# Density, formation energy and lattice parameter a for a set of crystals of space group Pm-3n

Shown below are 9 crystals of space group Pm-3n with their density, formation energy and lattice parameter a. All values were calculated with PBE using SIESTA.

```
crystal	density (g/cm³)	formation energy (eV/atom)	a (Å)
Al3Sn	4.073	0.24	5.460
Ta3Sb	14.719	-0.05	5.313
NbGe3	7.281	0.17	5.214
Nb3Ga	8.255	-0.17	5.195
Nb3Ge	8.402	-0.27	5.179
Nb3Os	11.277	-0.27	5.169
Nb3Ir	11.354	-0.43	5.165
Ti3Pt	8.750	-0.65	5.047
V3Sb	7.502	-0.18	4.954
```

- As a rule, the crystals with the higher formation energy are also those whose lattice parameter a is larger.
- The trend does not hold everywhere. Compared with Nb3Ir, V3Sb has a higher formation energy (-0.18 eV/atom against -0.43 eV/atom), but its lattice parameter a is smaller (4.954 Å against 5.165 Å).
- Among these crystals, the lattice parameter a is largest for Al3Sn and smallest for V3Sb, at 5.460 Å and 4.954 Å respectively.